# Density of states near the Fermi level and degree of spin polarisation near the Fermi level of crystals of three elements

The table below gives the density of states near the Fermi level and degree of spin polarisation near the Fermi level for 13 crystals of three elements. All numbers come from r2SCAN calculations run in the unnamed plane-wave code. A relaxation with PBEsol was done first. The calculations here use the resulting structures.

| crystal | DOS within 0.2 eV of the Fermi level (states/eV per atom) | degree of spin polarisation (%) |
|---|---|---|
| NbMnSi2 (P2_1) | 0.434 | 11.41 |
| HfVN2 (R3m) | 0.355 | 43.09 |
| TaVO4 (Cmmm) | 0.341 | 96.95 |
| Al2Co3Pt3 (Fmmm) | 0.481 | 70.72 |
| Al2Co3Cu3 (Fmmm) | 0.490 | 35.70 |
| HfMnGe (P-62m) | 0.334 | 44.88 |
| Al2Co3Au3 (Fmmm) | 0.446 | 14.34 |
| SmMn2Si2 (I4/mmm) | 1.317 | 37.37 |
| FeCoB (Ima2) | 0.485 | 52.96 |
| ThCo2As2 (P4/nmm) | 0.354 | 6.46 |
| ScVSn2 (Pmn2_1) | 0.409 | 35.59 |
| GdInPt4 (F-43m) | 0.513 | 7.08 |
| Al2Co3Ag3 (Fmmm) | 0.417 | 21.15 |

In this table, the degree of spin polarisation near the Fermi level and the density of states near the Fermi level are not clearly related. Among these crystals, the degree of spin polarisation near the Fermi level is highest for TaVO4, with 96.95 %. It is lowest for ThCo2As2, with 6.46 %.